The longitudinal speed of sound and Young's modulus of crystals of three elements

This table holds calculated longitudinal speed of sound and Young's modulus for 17 crystals of three elements. The method was PBEsol, run in VASP.

<table>
<tr><th>crystal</th><th>structure</th><th>longitudinal speed of sound (km/s)</th><th>Young's modulus (GPa)</th></tr>
<tr><td>Li2AgI3</td><td>Cmc2_1</td><td>2.450</td><td>13.73</td></tr>
<tr><td>Zn2TeSe</td><td>Pmc2_1</td><td>4.029</td><td>66.30</td></tr>
<tr><td>Zn3CdO4</td><td>Amm2</td><td>5.182</td><td>74.33</td></tr>
<tr><td>Sc3AlPb</td><td>Pm-3m</td><td>4.383</td><td>76.72</td></tr>
<tr><td>AlGa4Sb5</td><td>I-4m2</td><td>4.199</td><td>77.10</td></tr>
<tr><td>SrSn2As2</td><td>R-3m</td><td>3.924</td><td>77.12</td></tr>
<tr><td>PdPtSe4</td><td>P2_1/c</td><td>4.138</td><td>81.86</td></tr>
<tr><td>Na3LiF4</td><td>Pm-3m</td><td>6.056</td><td>86.39</td></tr>
<tr><td>Pt2SeS</td><td>P4/mmm</td><td>4.084</td><td>95.93</td></tr>
<tr><td>SrCa2F6</td><td>P-3m1</td><td>6.045</td><td>99.24</td></tr>
<tr><td>CaSb2O6</td><td>P-31m</td><td>5.819</td><td>137.27</td></tr>
<tr><td>VFeSb</td><td>half-Heusler</td><td>5.709</td><td>171.84</td></tr>
<tr><td>ZrCoGe2</td><td>P4/nmm</td><td>5.693</td><td>213.33</td></tr>
<tr><td>Al4GeO8</td><td>C2/m</td><td>8.911</td><td>252.62</td></tr>
<tr><td>NbWSi</td><td>P-62m</td><td>6.088</td><td>319.01</td></tr>
<tr><td>Y2Sc3N5</td><td>I4/mmm</td><td>8.628</td><td>339.24</td></tr>
<tr><td>NbMo2B6</td><td>R-3m</td><td>8.528</td><td>427.57</td></tr>
</table>

In most pairs of crystals, the one with the higher Young's modulus also has the higher longitudinal speed of sound. Pt2SeS is an exception. Its Young's modulus is higher than that of Zn3CdO4, 95.93 GPa against 74.33 GPa. Yet its longitudinal speed of sound is lower, 4.084 km/s against 5.182 km/s. Al4GeO8 has the highest longitudinal speed of sound in the table, at 8.911 km/s. Li2AgI3 has the lowest, at 2.450 km/s. Averaged over the 3 crystals that contain selenium, the longitudinal speed of sound is 4.084 km/s. Averaged over the others, it is 5.830 km/s.